Lattice parameter a and shear modulus for crystals of space group P2/m that contain gold

This table gives the lattice parameter a and shear modulus of 6 crystals of space group P2/m that contain gold. Every value was computed with SevenNet-0 using SevenNet.

\begin{tabular}{lrr}
\hline
crystal & a (Å) & shear modulus (GPa) \\
\hline
In6CoCu2Au3 & 5.47 & 15 \\
In6Co2CuAu3 & 5.50 & 17 \\
Cu3Ag3Au2Sn4 & 6.70 & 8 \\
Au2PdPt & 4.97 & 27 \\
Ni3Ag3Au2Sn4 & 6.12 & 10 \\
Cu3AuSn4 & 5.25 & 16 \\
\hline
\end{tabular}

As a rule, though not always, the entries with a higher shear modulus show a smaller lattice parameter a. In6Co2CuAu3 and In6CoCu2Au3 run against this tendency: In6Co2CuAu3 has the higher shear modulus of the two (17 GPa against 15 GPa), yet its lattice parameter a is larger (5.50 Å against 5.47 Å). Values of lattice parameter a range from 4.97 Å for Au2PdPt up to 6.70 Å for Cu3Ag3Au2Sn4. Not all of these crystals need be makeable, and calculations of this kind do not decide that. Some exist only on paper.